Crystals of space group I4/m compared by densities

For 9 crystals of space group I4/m, the table gives densities. The values come from PBE calculations that I run in VASP. I include the mean atomic mass for comparison, but it comes straight from the formula, not from the calculations.

```
crystal,mean atomic mass (u),density (g/cm³)
Hf4C,145,13.2
IrRu4,119,14.2
Cd4Te,115,7.6
Ge4Sn,82,6.4
ScAs4,69,5.7
FeCo4,58,8.8
MgZn4O,50,5.6
WH3Cl4,41,3.0
Na2H5,7,0.8
```

Na2H5 has the lowest density, 0.8 g/cm³, and IrRu4 the highest, 14.2 g/cm³. The density and the mean atomic mass mostly go together. A higher density usually comes with a higher mean atomic mass. Compare FeCo4 with Ge4Sn. The density is 8.8 g/cm³ for FeCo4 and 6.4 g/cm³ for Ge4Sn. The mean atomic mass is 58 u and 82 u. So FeCo4 has the higher density and yet the lower mean atomic mass. The atoms of Ge4Sn are heavier, yet it is less dense than FeCo4. The reason is that they take up more room, 21.3 Å³ per atom against 11.1 Å³, and density is the mean atomic mass divided by the volume per atom.